Calculated Fermi velocity and mean nearest-neighbour distance of crystals that contain indium

We calculated the Fermi velocity and mean nearest-neighbour distance of 13 crystals that contain indium with PBEsol. The calculations used GPAW. The table gives the results.

```
crystal	structure	mean Fermi velocity (×10⁵ m/s)	mean nearest-neighbour distance (Å)
InSn3	Cu3Au type	9.41	3.330
In3Ag	I4/mmm	12.77	3.153
In3Cu	Cu3Au type	12.65	3.097
MgIn	CsCl type	14.41	3.080
LuInAu2	Heusler	8.99	2.949
InAgAu2	Pmm2	11.49	2.873
InPd2Sb	P4/mmm	6.79	2.863
InAs	rock salt	8.61	2.821
Li2InAu	F-43m	10.68	2.788
MgIn2As	Cm	7.49	2.743
In2BiP	R3m	3.88	2.637
InNiPdSn	P3m1	5.71	2.565
LaInN2	P4/mmm	3.04	2.463
```

InSn3 has the largest mean nearest-neighbour distance, 3.330 Å. LaInN2 has the smallest mean nearest-neighbour distance, 2.463 Å. A trend links the two properties. When the mean nearest-neighbour distance is larger, the Fermi velocity is usually higher as well. An exception is InSn3. Its mean nearest-neighbour distance of 3.330 Å is larger than the 3.080 Å of MgIn. Its Fermi velocity of 9.41 ×10⁵ m/s is lower than the 14.41 ×10⁵ m/s of MgIn. InAgAu2 and InPd2Sb nearly match in mean nearest-neighbour distance: 2.873 Å against 2.863 Å. In Fermi velocity they do not: 11.49 ×10⁵ m/s against 6.79 ×10⁵ m/s.